### Table of maximum gap near the Fermi level and distance to the site's neighbours for gallium-doped crystals that contain nitrogen

Listed below are 8 gallium-doped crystals that contain nitrogen and their maximum gap near the Fermi level and distance to the site's neighbours, each computed in VASP 6.6.1 with PBEsol.

\begin{tabular}{lrrrr}
\hline
crystal & crystal structure & defect & max. gap near the Fermi level (eV) & mean distance to neighbours (Å) \\
\hline
Si5GeN8 & Cc & Ga-doped, cell of 28 atoms & 4.11 & 1.87 \\
Si2GeN4 & I-42d & Ga-doped, cell of 28 atoms & 3.12 & 1.90 \\
CsCSN & Pnma & Ga-doped, cell of 32 atoms & 2.25 & 1.79 \\
Hf3Si3N8 & R3 & Ga-doped, cell of 28 atoms & 2.22 & 2.00 \\
Ge2SnN4 & R3m & Ga-doped, cell of 28 atoms & 1.27 & 2.00 \\
Y3Sc3InN7 & R3m & Ga-doped, cell of 42 atoms & 0.44 & 2.29 \\
AlIn3N4 & Pm & Ga-doped, cell of 32 atoms & 0.28 & 2.00 \\
AlIn2N3 & P3m1 & Ga-doped, cell of 24 atoms & 0.22 & 2.04 \\
\hline
\end{tabular}

Of the crystals listed, Ga-doped Si5GeN8 has the largest maximum gap near the Fermi level, 4.11 eV, and Ga-doped AlIn2N3 has the smallest maximum gap near the Fermi level, 0.22 eV. The distances to the site's neighbours roughly run against the maximum gaps near the Fermi level, with the smaller distances to the site's neighbours found mostly among the crystals of larger maximum gap near the Fermi level. A counterexample is Ga-doped Si5GeN8, whose maximum gap near the Fermi level (4.11 eV) is larger than that of Ga-doped CsCSN (2.25 eV) but whose distance to the site's neighbours (1.87 Å) is larger than the value for Ga-doped CsCSN (1.79 Å). The 3 crystals that contain indium have a mean maximum gap near the Fermi level of 0.31 eV, against 2.59 eV for the rest.